The table below lists density of states near the Fermi level, distance to the site's neighbours and change in volume per atom for 13 point defects in crystals that contain zirconium. All values were calculated with PBE in the unnamed plane-wave code.

```
crystal	crystal structure	defect	DOS within 0.4 eV of the Fermi level (states/eV per atom)	mean distance to neighbours (Å)	change in volume (%)
ZrTi2C3	P-3m1	B-doped, cell of 24 atoms	0.20	2.2961	0.91
Zr3TiWC5	R3m	16.7% Hf	0.25	2.3015	-0.36
Zr2Au	I4/mmm	Ni-doped, cell of 27 atoms	0.69	3.0847	-1.16
ZrHfN2	C2/m	12.5% C	0.29	2.2744	0.96
Zr4HfTiN6	Cm	16.7% Se	0.39	2.5725	12.07
Zr2Ti3N5	R-3m	20% O	0.47	2.2448	1.09
ZrNbN2	P-6m2	C-doped, cell of 36 atoms	0.39	2.2472	0.31
ZrSi2	Cmcm	5% Ge	0.26	2.7508	0.50
Zr2VCoH6	Amm2	Hf-doped, cell of 30 atoms	0.43	2.1641	-0.22
Zr2Hf4C3N3	Cm	8.33% B	0.21	2.3283	0.46
Zr4Hf3N7	C2/m	C-doped, cell of 28 atoms	0.31	2.2700	0.60
ZrTa6C7	R-3m	N-doped, cell of 42 atoms	0.31	2.3017	-0.22
ZrHf2CN2	P3m1	Mo-doped, cell of 24 atoms	0.29	2.3109	-1.20
```

No clear link between the density of states near the Fermi level and the distance to the site's neighbours appears in these results.